# Crystals that contain nitrogen: transverse speed of sound, shear modulus, Poisson's ratio and band gap

All values in this table were calculated with PBEsol, using Quantum ESPRESSO 7.5. It covers the transverse speed of sound, shear modulus, Poisson's ratio and band gap of 12 crystals that contain nitrogen.

| crystal | transverse speed of sound (km/s) | shear modulus (GPa) | Poisson's ratio | band gap (eV) |
|---|---|---|---|---|
| SrCa2N2 (P-3m1) | 2.91 | 30 | 0.31 | 1.65 |
| Sr2HN (R-3m) | 2.77 | 32 | 0.21 | 1.76 |
| Ca3SiN (Pm-3m) | 4.07 | 42 | 0.22 | 0.00 |
| Al4As3N (P-43m) | 3.48 | 46 | 0.28 | 0.00 |
| Hf2SeN2 (Immm) | 2.64 | 62 | 0.30 | 1.97 |
| ScGa2N3 (I-4m2) | 3.52 | 63 | 0.33 | 1.88 |
| SrMg2N2 (P-3m1) | 4.40 | 74 | 0.20 | 1.84 |
| CaMg2N2 (P-3m1) | 5.09 | 77 | 0.21 | 2.15 |
| Y2AlN3 (P-3m1) | 4.18 | 97 | 0.28 | 0.37 |
| ScIn2N3 (Immm) | 3.81 | 105 | 0.27 | 0.87 |
| GaN (wurtzite) | 4.18 | 107 | 0.27 | 1.92 |
| ZrHfCN (P4/mmm) | 4.36 | 194 | 0.20 | 0.00 |

The shear modulus was highest for ZrHfCN (194 GPa) and lowest for SrCa2N2 (30 GPa). Crystals with a higher shear modulus generally had a higher transverse speed of sound as well. The trend did not hold for ScIn2N3 compared with SrMg2N2. Although ScIn2N3 had the higher shear modulus (105 GPa versus 74 GPa), its transverse speed of sound (3.81 km/s) was lower than that of SrMg2N2 (4.40 km/s). The tendency likewise did not hold for GaN and CaMg2N2. The shear modulus of GaN was higher at 107 GPa, compared with 77 GPa for CaMg2N2, while its transverse speed of sound was lower, at 4.18 km/s compared with 5.09 km/s. The mean shear modulus was 45 GPa among the 3 crystals that contain strontium and 88 GPa among the rest.

It was taken into account that PBEsol usually gives band gaps below the measured values.